# Calculated minimum direct gaps of crystals of space group P6_3mc

Calculations with r2SCAN in VASP gave the minimum direct gaps of 9 crystals of space group P6_3mc. The table shows the results. The crystal structures had been relaxed with PBE before these calculations. The mean atomic mass is set by the formula of each crystal. The calculations do not affect it.

| crystal | mean atomic mass (u) | minimum direct gap (eV) |
|---|---|---|
| AlPO4 | 20 | 6.0 |
| MgS | 28 | 4.0 |
| AlSbO4 | 35 | 3.2 |
| AlGa2P3 | 43 | 1.9 |
| Zn2SeS | 60 | 1.9 |
| HfSiC2 | 58 | 1.4 |
| PbS | 120 | 1.3 |
| HfC | 95 | 1.2 |
| AlGa2As3 | 65 | 1.0 |

In this table, the minimum direct gap of AlPO4 is the largest, at 6.0 eV. That of AlGa2As3 is the smallest, at 1.0 eV. Crystals with a larger minimum direct gap mostly have a lower mean atomic mass. An exception is PbS. Its minimum direct gap of 1.3 eV is larger than the 1.0 eV of AlGa2As3. Its mean atomic mass of 120 u is higher than the 65 u of AlGa2As3.